# Crystals of three elements: maximum atomic spin moment, density of states near the Fermi level and degree of spin polarisation near the Fermi level

For this exercise I calculated the maximum atomic spin moment, density of states near the Fermi level and degree of spin polarisation near the Fermi level of 6 crystals of three elements with revPBE, running GPAW, and collected the results in the table below. I took crystal structures that had already been relaxed with PBEsol. The mean atomic mass in the table is not a result of the calculations. It follows from the formula alone.

| crystal | structure | mean atomic mass (u) | max. spin moment of an atom (μB) | DOS within 0.2 eV of the Fermi level (states/eV per atom) | degree of spin polarisation (%) |
|---|---|---|---|---|---|
| Co2Cu3Ag | Pm | 69.40 | 1.635 | 0.75 | 59.7 |
| MnCo6Pt | P4/mmm | 75.45 | 2.331 | 1.48 | 24.6 |
| Fe4Si3Pb | R3 | 64.35 | 1.534 | 0.82 | 76.6 |
| YScFe4 | F-43m | 59.54 | 1.705 | 0.79 | 13.2 |
| AlCoO3 | cubic perovskite | 26.78 | 0.605 | 0.67 | 63.1 |
| Ca3Ce3Sn2 | Pmmm | 97.25 | 0.858 | 2.50 | 58.3 |

- In most cases, the crystals whose maximum atomic spin moment is larger are those whose degree of spin polarisation near the Fermi level is lower.
- Not every pair fits. The degree of spin polarisation near the Fermi level of Co2Cu3Ag is higher than that of Ca3Ce3Sn2 (59.7 % against 58.3 %), although the maximum atomic spin moment of Co2Cu3Ag is larger (1.635 μB against 0.858 μB).
- No crystal in the table has a maximum atomic spin moment above that of MnCo6Pt (2.331 μB) or below that of AlCoO3 (0.605 μB).